For this part of the work we calculated the Poisson's ratio, formation energy and volume per atom of 7 crystals of space group P-43m, using SevenNet-0+D3(BJ) as implemented in SevenNet, and the results are collected in the table below.

```
crystal      Poisson's ratio  formation energy (eV/atom)  volume per atom (Å³)
LaGd3Pt4Bi4            0.370                       -1.02                  25.5
SrLi3GaTe4             0.322                       -0.70                  30.7
Zr3HfS8                0.437                       -1.55                  20.1
SrLi3AlTe4             0.329                       -0.75                  30.3
SrLi3ScTe4             0.394                       -0.95                  32.8
SrLi3InTe4             0.352                       -0.71                  32.8
La3GdPt4Bi4            0.360                       -1.02                  26.6
```

Looking across the table, the Poisson's ratio and the formation energy mostly move in opposite directions, so that a higher Poisson's ratio usually comes with a lower formation energy. Against this trend, SrLi3ScTe4 combines a higher Poisson's ratio than La3GdPt4Bi4 (0.394 versus 0.360) with a formation energy that is higher (-0.95 eV/atom versus -1.02 eV/atom). The values SrLi3AlTe4 0.329, SrLi3GaTe4 0.322, SrLi3InTe4 0.352, where one element is replaced by the next one down its group, show no steady trend in the Poisson's ratio.